# Formation energy and mean nearest-neighbour distance for crystals of space group R3m

Using SIESTA 5.4.2 with LDA, we calculated the formation energy and mean nearest-neighbour distance of 9 crystals of space group R3m, and the results are collected in the table. Mean atomic mass is not a calculated result but follows from the chemical formula.

| crystal | formation energy (eV/atom) | mean atomic mass (u) | mean nearest-neighbour distance (Å) |
|---|---|---|---|
| B2PN | -0.60 | 16.7 | 1.676 |
| MgCuO2 | -1.80 | 30.0 | 1.928 |
| ZrSi6Ge3C4 | 0.07 | 37.5 | 2.058 |
| ScZn3InO6 | -2.35 | 41.1 | 1.967 |
| InB4As5 | 0.07 | 53.3 | 2.120 |
| ZnIn2S4 | -0.67 | 60.5 | 2.434 |
| Si3GePb2C4 | 0.49 | 61.9 | 2.037 |
| Ga5As3P2 | -0.35 | 63.5 | 2.384 |
| AlIn4P5 | -0.27 | 64.1 | 2.477 |

Values of mean nearest-neighbour distance range from 1.676 Å for B2PN up to 2.477 Å for AlIn4P5. Across the table, mean nearest-neighbour distance mostly increases along with mean atomic mass, so a higher mean atomic mass tends to mean a larger mean nearest-neighbour distance. For Si3GePb2C4 (mean atomic mass 61.9 u, mean nearest-neighbour distance 2.037 Å) and InB4As5 (mean atomic mass 53.3 u, mean nearest-neighbour distance 2.120 Å), the tendency fails: the higher mean atomic mass belongs to Si3GePb2C4, yet its mean nearest-neighbour distance is smaller.